Calculated with PBEsol in Quantum ESPRESSO, the band gap and formation energy of 8 crystals of space group P4/nmm that contain sulfur are set out below. The column of mean atomic mass follows directly from each formula rather than from the calculations.

```
crystal   band gap (eV)  mean atomic mass (u)  formation energy (eV/atom)
RbNaS               2.3                 46.84                       -1.09
LiLaSO              3.1                 48.48                       -2.53
LiAgS               0.9                 48.96                       -0.62
CsRbSCl6            2.2                 51.46                       -1.13
CrWS6               0.0                 53.52                        0.04
ZrS                 0.0                 61.64                       -1.63
BaNiS2              0.0                 65.04                       -1.29
Pb2SeS              0.2                131.36                       -0.54
```

There is a general tendency for a larger band gap to be accompanied by a lower mean atomic mass. Compare Pb2SeS with CrWS6: the band gap is 0.2 eV for Pb2SeS and 0.0 eV for CrWS6, so larger for Pb2SeS, whereas the mean atomic mass of Pb2SeS, 131.36 u, is higher than that of CrWS6, 53.52 u.